## The density of states near the Fermi level, distance to the site's neighbours and change in volume per atom of point defects in crystals that contain tantalum

The density of states near the Fermi level, distance to the site's neighbours and change in volume per atom of 10 point defects in crystals that contain tantalum were calculated with PBE+D3(BJ) by means of VASP 6.6.1. The values are reported in the table below.

```json
[
  {"crystal": "ScTaTe2Se2", "crystal structure": "P3m1", "defect": "25% Bi", "DOS within 0.4 eV of the Fermi level (states/eV per atom)": 0.52, "mean distance to neighbours (Å)": 3.1115, "change in volume (%)": -1.207},
  {"crystal": "TaWTe2Se2", "crystal structure": "P3m1", "defect": "As-doped, cell of 24 atoms", "DOS within 0.4 eV of the Fermi level (states/eV per atom)": 0.47, "mean distance to neighbours (Å)": 2.6098, "change in volume (%)": -1.485},
  {"crystal": "TaSe2", "crystal structure": "CdI2 type", "defect": "5.56% P, −2.25% biaxial strain in the (0001) plane", "DOS within 0.4 eV of the Fermi level (states/eV per atom)": 0.45, "mean distance to neighbours (Å)": 2.4618, "change in volume (%)": -0.900},
  {"crystal": "TaMoSe3S", "crystal structure": "P3m1", "defect": "Sb-doped, cell of 24 atoms", "DOS within 0.4 eV of the Fermi level (states/eV per atom)": 0.38, "mean distance to neighbours (Å)": 2.8554, "change in volume (%)": 1.579},
  {"crystal": "TaMoSe4", "crystal structure": "P-6m2", "defect": "Nb-doped, cell of 24 atoms", "DOS within 0.4 eV of the Fermi level (states/eV per atom)": 0.37, "mean distance to neighbours (Å)": 2.5851, "change in volume (%)": -0.117},
  {"crystal": "ZrTaSe4", "crystal structure": "C2/c", "defect": "25% Al", "DOS within 0.4 eV of the Fermi level (states/eV per atom)": 0.37, "mean distance to neighbours (Å)": 2.5572, "change in volume (%)": -0.394},
  {"crystal": "ZrHf2TaSe8", "crystal structure": "P2/m", "defect": "La-doped, cell of 24 atoms", "DOS within 0.4 eV of the Fermi level (states/eV per atom)": 0.35, "mean distance to neighbours (Å)": 2.8632, "change in volume (%)": 3.851},
  {"crystal": "TaWSe4", "crystal structure": "P-6m2", "defect": "I-doped, cell of 24 atoms", "DOS within 0.4 eV of the Fermi level (states/eV per atom)": 0.34, "mean distance to neighbours (Å)": 2.7458, "change in volume (%)": 0.226},
  {"crystal": "TaW2MoSe8", "crystal structure": "P3m1", "defect": "12.5% Bi", "DOS within 0.4 eV of the Fermi level (states/eV per atom)": 0.31, "mean distance to neighbours (Å)": 2.7639, "change in volume (%)": 2.343},
  {"crystal": "TaWSe2S2", "crystal structure": "P-6m2", "defect": "Sc-doped, cell of 24 atoms", "DOS within 0.4 eV of the Fermi level (states/eV per atom)": 0.29, "mean distance to neighbours (Å)": 2.6136, "change in volume (%)": 1.494}
]
```

The highest density of states near the Fermi level in the table is found for ScTaTe2Se2 with 25% Bi (0.52 states/eV per atom), and the lowest density of states near the Fermi level for Sc-doped TaWSe2S2 (0.29 states/eV per atom). As a rule, though not without exceptions, the crystals with the larger changes in volume per atom are those with the lower densities of states near the Fermi level. An exception is provided by La-doped ZrHf2TaSe8 and Sc-doped TaWSe2S2. The change in volume per atom is larger for La-doped ZrHf2TaSe8, at 3.851 % compared with 1.494 %, yet the density of states near the Fermi level of La-doped ZrHf2TaSe8 is higher, at 0.35 states/eV per atom compared with 0.29 states/eV per atom.